Calculated lattice parameter a, formation energy and band gap for crystals with the half-Heusler structure

The lattice parameter a, formation energy and band gap of 18 crystals with the half-Heusler structure were calculated with LAK, using VASP, and are collected in the table.

| crystal | a (Å) | formation energy (eV/atom) | band gap (eV) |
|---|---|---|---|
| TiAlAu | 6.119 | -0.42 | 0.89 |
| HfPtSi | 6.099 | -1.08 | 1.61 |
| TaRuBi | 6.352 | 0.01 | 0.72 |
| VNiSi | 5.501 | -0.26 | 0.00 |
| MgAgN | 5.544 | 0.27 | 0.00 |
| LiZnAs | 5.985 | -0.59 | 1.53 |
| BaHF | 6.303 | -2.43 | 3.93 |
| LiMgN | 4.956 | -0.76 | 3.32 |
| TiPtGe | 6.000 | -0.96 | 1.16 |
| MgAuN | 5.603 | 0.41 | 0.00 |
| TaNiSi | 5.685 | -0.25 | 0.00 |
| TaRuSb | 6.223 | -0.48 | 1.03 |
| SrHF | 5.837 | -2.50 | 4.88 |
| MgCuN | 5.139 | -0.04 | 0.00 |
| TaRuAs | 5.996 | -0.53 | 0.92 |
| NaZnAs | 6.313 | -0.41 | 0.67 |
| TiPtSn | 6.256 | -0.88 | 1.01 |
| TiPtSi | 5.904 | -1.01 | 1.17 |

Along TiPtSi 1.17 eV, TiPtGe 1.16 eV, TiPtSn 1.01 eV, where one element descends its group in the periodic table, every step lowers the band gap. A larger band gap generally goes with a lower formation energy in this set. TaRuBi and VNiSi depart from this tendency. TaRuBi has the larger band gap (0.72 eV against 0.00 eV), yet its formation energy (0.01 eV/atom) is higher than that of VNiSi (-0.26 eV/atom).